## Worked example: volume per atom and net spin moment per atom of crystals that contain cobalt

Below you will find 16 crystals that contain cobalt, together with their volume per atom and net spin moment per atom. These numbers were calculated using VASP 6.6.1 and PBE. Unlike the other columns, the mean atomic mass is simply worked out from the formula of each crystal.

```json
[
  {"crystal": "Ta3CoW2Mo3", "structure": "R3", "volume per atom (Å³)": 16.17, "net moment per atom (μB)": 0.17, "mean atomic mass (u)": 139.7},
  {"crystal": "Zn4Co2Pt6Si3", "structure": "Cmcm", "volume per atom (Å³)": 14.98, "net moment per atom (μB)": 0.20, "mean atomic mass (u)": 108.9},
  {"crystal": "Cd9Co2Ag2", "structure": "Fmm2", "volume per atom (Å³)": 19.50, "net moment per atom (μB)": 0.25, "mean atomic mass (u)": 103.5},
  {"crystal": "LuCo4Sn2", "structure": "P4_2/mnm", "volume per atom (Å³)": 16.25, "net moment per atom (μB)": 0.76, "mean atomic mass (u)": 92.6},
  {"crystal": "CoNiRu", "structure": "I4mm", "volume per atom (Å³)": 11.87, "net moment per atom (μB)": 0.50, "mean atomic mass (u)": 72.9},
  {"crystal": "Co3Cu6Pt3B5", "structure": "P-62m", "volume per atom (Å³)": 10.71, "net moment per atom (μB)": 0.00, "mean atomic mass (u)": 70.4},
  {"crystal": "MnCo2WP2", "structure": "Pmn2_1", "volume per atom (Å³)": 11.81, "net moment per atom (μB)": 0.57, "mean atomic mass (u)": 69.8},
  {"crystal": "NbVCo", "structure": "Amm2", "volume per atom (Å³)": 13.96, "net moment per atom (μB)": 0.00, "mean atomic mass (u)": 67.6},
  {"crystal": "Cr4Co4Ge7", "structure": "I4/mmm", "volume per atom (Å³)": 13.57, "net moment per atom (μB)": 0.73, "mean atomic mass (u)": 63.5},
  {"crystal": "Sc3Co9Si2Sn3", "structure": "P-62m", "volume per atom (Å³)": 14.22, "net moment per atom (μB)": 0.00, "mean atomic mass (u)": 63.4},
  {"crystal": "Y3Co2Si2", "structure": "Pbcm", "volume per atom (Å³)": 18.93, "net moment per atom (μB)": 0.00, "mean atomic mass (u)": 63.0},
  {"crystal": "Ti4Co4Ge7", "structure": "I4/mmm", "volume per atom (Å³)": 14.08, "net moment per atom (μB)": 0.00, "mean atomic mass (u)": 62.4},
  {"crystal": "MnFe2Co2Ni7", "structure": "Pmmm", "volume per atom (Å³)": 11.19, "net moment per atom (μB)": 1.35, "mean atomic mass (u)": 57.9},
  {"crystal": "Hf6Be15Co8", "structure": "Fm-3m", "volume per atom (Å³)": 11.25, "net moment per atom (μB)": 0.00, "mean atomic mass (u)": 57.8},
  {"crystal": "Sc2FeCoO6", "structure": "R3", "volume per atom (Å³)": 10.20, "net moment per atom (μB)": 0.10, "mean atomic mass (u)": 30.1},
  {"crystal": "MnCoB3", "structure": "Cmcm", "volume per atom (Å³)": 7.65, "net moment per atom (μB)": 0.36, "mean atomic mass (u)": 29.3}
]
```

If you compare the net spin moment per atom with the mean atomic mass, you will not find any clear pattern here.

As a rule, PBE gives volumes a little above the measured ones, and therefore densities a little below them.